### Computed mean nearest-neighbour distance and net spin moment per atom of crystals that contain germanium

The table gives mean nearest-neighbour distance and net spin moment per atom of 10 crystals that contain germanium. These are calculated values, obtained with PBE in VASP 6.6.1. Mean atomic mass is included for reference. It is derived from the formula alone.

| crystal | structure | mean nearest-neighbour distance (Å) | mean atomic mass (u) | net moment per atom (μB) |
|---|---|---|---|---|
| Mn6InGeC2 | P4/mmm | 2.0816 | 54 | 0.868 |
| LiFe3Co3Si3Ge | R3m | 2.3703 | 46 | 0.526 |
| GdHf2Ge2 | I4/mmm | 2.7701 | 132 | 1.425 |
| Ti2TaCo3Ge3 | Amm2 | 2.4678 | 75 | 0.171 |
| GdFe2Ge2 | I4/mmm | 2.5015 | 83 | 1.635 |
| Zr4Co7Ge6 | Im-3m | 2.5213 | 71 | 0.000 |
| Zr3CoPd2Ge3 | Amm2 | 2.5794 | 85 | 0.042 |
| ScCo6Ge6 | P6/mmm | 2.4543 | 64 | 0.000 |
| TiCo6SiGe5 | P-6m2 | 2.4139 | 61 | 0.013 |
| Hf4Ni7Ge6 | Im-3m | 2.5430 | 92 | 0.002 |

In most cases, a larger mean nearest-neighbour distance goes with a higher mean atomic mass. The trend fails for LiFe3Co3Si3Ge and Mn6InGeC2. Of the two, LiFe3Co3Si3Ge has the larger mean nearest-neighbour distance, at 2.3703 Å against 2.0816 Å. Yet its mean atomic mass of 46 u is lower than the 54 u of Mn6InGeC2. GdHf2Ge2 has the largest mean nearest-neighbour distance in the table, at 2.7701 Å. Mn6InGeC2 has the smallest, at 2.0816 Å.